Volume per atom and maximum atomic spin moment for a set of crystals of three elements

All the values in the table below come from calculations, not measurements: PBE in VASP was used to work out the volume per atom and maximum atomic spin moment of 15 crystals of three elements.

```
crystal	structure	volume per atom (Å³)	max. spin moment of an atom (μB)
RbNiI3	P6_3/mmc	38.23	1.26
Lu12Ni2Sn3	I4/mmm	25.55	0.00
CdNiSe2	R3m	24.05	0.68
La4Fe3Si5	Amm2	20.91	1.77
LiIn4Ni	I4/mcm	20.67	0.00
Y3MnCo2	I4_1/amd	19.62	2.99
Y5GaNi5	Cmcm	19.54	0.00
Mg8InNi3	P-3c1	18.34	0.00
Li3Mn2Si	Fd-3m	15.62	2.81
LaIn2Fe9	P4/mbm	15.15	2.52
Zr3Ni3C	Fd-3m	14.68	0.00
VAlRh	P-62m	14.11	0.00
CdCoO2	P4/mmm	11.90	2.60
HfV3O8	Cmmm	10.65	1.05
V2MnC2	Pbam	8.83	1.25
```

Y3MnCo2 and Y5GaNi5 have nearly the same volume per atom (19.62 Å³ and 19.54 Å³), but their maximum atomic spin moment differs clearly: 2.99 μB against 0.00 μB. In this table, the volume per atom and the maximum atomic spin moment show no clear relation to each other.

It is worth knowing that PBE usually overestimates volumes slightly, which leads to densities that are slightly too low.